**Calculated elastic constant C33, maximum zone-centre phonon frequency without LO shift and shear modulus of crystals of space group R3m**

For 12 crystals of space group R3m, the table gives the elastic constant C33, maximum zone-centre phonon frequency without LO shift and shear modulus obtained from vdW-DF-cx calculations in SIESTA.

```json
[
  {"crystal": "Hg2PI", "C33 (GPa)": 48, "max. phonon at Γ, no LO shift (cm⁻¹)": 301.6, "shear modulus (GPa)": 6.6},
  {"crystal": "Mg2PBr", "C33 (GPa)": 34, "max. phonon at Γ, no LO shift (cm⁻¹)": 392.4, "shear modulus (GPa)": 9.9},
  {"crystal": "Mg2PCl", "C33 (GPa)": 29, "max. phonon at Γ, no LO shift (cm⁻¹)": 387.8, "shear modulus (GPa)": 9.9},
  {"crystal": "MgHgS2", "C33 (GPa)": 78, "max. phonon at Γ, no LO shift (cm⁻¹)": 338.3, "shear modulus (GPa)": 13.2},
  {"crystal": "AlHgSbSe", "C33 (GPa)": 96, "max. phonon at Γ, no LO shift (cm⁻¹)": 338.4, "shear modulus (GPa)": 20.4},
  {"crystal": "GaIn3Sb2As2", "C33 (GPa)": 93, "max. phonon at Γ, no LO shift (cm⁻¹)": 216.7, "shear modulus (GPa)": 20.5},
  {"crystal": "AlCdSbSe", "C33 (GPa)": 95, "max. phonon at Γ, no LO shift (cm⁻¹)": 337.6, "shear modulus (GPa)": 21.1},
  {"crystal": "ZnPbSeS", "C33 (GPa)": 107, "max. phonon at Γ, no LO shift (cm⁻¹)": 221.6, "shear modulus (GPa)": 26.6},
  {"crystal": "GePbSeS", "C33 (GPa)": 85, "max. phonon at Γ, no LO shift (cm⁻¹)": 202.7, "shear modulus (GPa)": 34.5},
  {"crystal": "WS2", "C33 (GPa)": 53, "max. phonon at Γ, no LO shift (cm⁻¹)": 431.4, "shear modulus (GPa)": 46.3},
  {"crystal": "Al2PN", "C33 (GPa)": 257, "max. phonon at Γ, no LO shift (cm⁻¹)": 630.7, "shear modulus (GPa)": 47.8},
  {"crystal": "ZnGeN2", "C33 (GPa)": 299, "max. phonon at Γ, no LO shift (cm⁻¹)": 752.9, "shear modulus (GPa)": 75.7}
]
```

The shear modulus ranges from 6.6 GPa for Hg2PI to 75.7 GPa for ZnGeN2. Where the elastic constant C33 is higher, the shear modulus is usually higher too. Compare AlHgSbSe and WS2. Although the elastic constant C33 of AlHgSbSe is higher (96 GPa against 53 GPa), its shear modulus (20.4 GPa) is lower than the 46.3 GPa of WS2. Averaged over the 3 crystals that contain magnesium, the shear modulus comes to 11.0 GPa. For the others the mean is 33.3 GPa.